# Calculated Fermi velocity and mean nearest-neighbour distance for crystals of space group R3m

Calculations with PBE in VASP 6.6.1 give the Fermi velocity and mean nearest-neighbour distance shown here. The set holds 8 crystals of space group R3m. The mean atomic mass is not a calculated result. It follows from the formula.

| crystal | mean Fermi velocity (×10⁵ m/s) | mean atomic mass (u) | mean nearest-neighbour distance (Å) |
|---|---|---|---|
| SnPbSbP | 7.0 | 120 | 2.782 |
| CdCuS2 | 3.6 | 60 | 2.360 |
| HgSiSb2 | 4.4 | 118 | 2.672 |
| La2CoNi | 2.1 | 99 | 2.664 |
| Hg2PCl | 3.3 | 117 | 2.578 |
| Hg2AsCl | 2.9 | 128 | 2.669 |
| BaTiO2 | 2.3 | 54 | 2.081 |
| Hg2NF | 2.7 | 109 | 2.270 |

In most cases, the mean nearest-neighbour distance is larger when the mean atomic mass is higher. This is a tendency, not a law. Take Hg2PCl and La2CoNi. Hg2PCl has the higher mean atomic mass, 117 u against 99 u. But its mean nearest-neighbour distance is smaller, 2.578 Å against 2.664 Å.